### Band gaps in crystals that contain silicon

GPAW calculations with PBEsol provided the band gaps of the 11 crystals that contain silicon in the table. These calculations used structures relaxed in advance with r2SCAN. The mean atomic mass given in the table derives from the formula alone.

```
crystal             band gap (eV)  mean atomic mass (u)
SiO2 (I-42d)                6.751                 20.03
MgSiP2O8 (Amm2)             3.330                 20.19
TiSi2O6 (C2)                4.140                 22.23
SiGe3O8 (P2)                2.639                 31.16
HfTiSi2S8 (I-4m2)           0.776                 44.92
Si2SnC (Pmm2)               0.000                 46.72
ZrSiPb2O6 (Amm2)            2.205                 62.97
Si3Ge2Sn3 (Cm)              0.000                 73.21
SiSn (R-3m)                 0.000                 73.40
SiGe2Pb (R3m)               0.000                 95.14
CdCu2SiTe4 (I-42m)          0.339                 97.25
```

A larger band gap tends to accompany a lower mean atomic mass, though not in every case. Although CdCu2SiTe4 has a larger band gap than Si2SnC (0.339 eV and 0.000 eV), its mean atomic mass of 97.25 u is higher than the 46.72 u of Si2SnC. Among the crystals, the 5 that contain oxygen average 3.813 eV in band gap, against 0.186 eV for the remainder.